This table holds calculated net spin moment per atom and band gap on the k-point mesh for 18 crystals that contain lithium. The calculations used r2SCAN and were run in VASP. The geometries come from a prior relaxation carried out with PBE+U. A gap below 0.1 eV counts as zero.

\begin{tabular}{lrrr}
\hline
crystal & structure & net moment per atom (μB) & gap on the k-point mesh (eV) \\
\hline
LiAl3Co2O8 & R3m & 0.243 & 0.0 \\
LiV2Cu3F12 & Cmmm & 0.111 & 0.0 \\
LiCrAg2O3 & P4\_2/mnm & 0.000 & 0.2 \\
Li4Cr5Sn3O16 & Cm & 0.500 & 0.2 \\
LiCoCu2F7 & C2/c & 0.455 & 0.3 \\
Li3Mn5Ag4O12 & C2/m & 0.167 & 0.6 \\
LiVFeO4 & Cmcm & 0.000 & 0.7 \\
RbLi2MnO3 & Pmmn & 0.571 & 0.8 \\
Li3CoAs2O8 & P2\_1/c & 0.143 & 1.0 \\
BaLiVF6 & P-31c & 0.222 & 1.1 \\
CaLiVF6 & P-31c & 0.222 & 1.2 \\
CaLi2CoF7 & Ima2 & 0.000 & 1.2 \\
LiLa4CrO8 & Cmmm & 0.000 & 1.5 \\
Li8VO5F & P6\_3 & 0.133 & 1.5 \\
Li2MnOF3 & C2/m & 0.571 & 1.7 \\
LiMnCrF6 & P4\_2nm & 0.889 & 2.1 \\
LiVNiO4 & Imma & 0.000 & 2.2 \\
LiCrF4 & C2/c & 0.000 & 3.0 \\
\hline
\end{tabular}

The mean net spin moment per atom is 0.549 μB for the 4 crystals that contain manganese and 0.145 μB for all other crystals in the table. There is no clear trend linking the band gap on the k-point mesh to the net spin moment per atom in these results.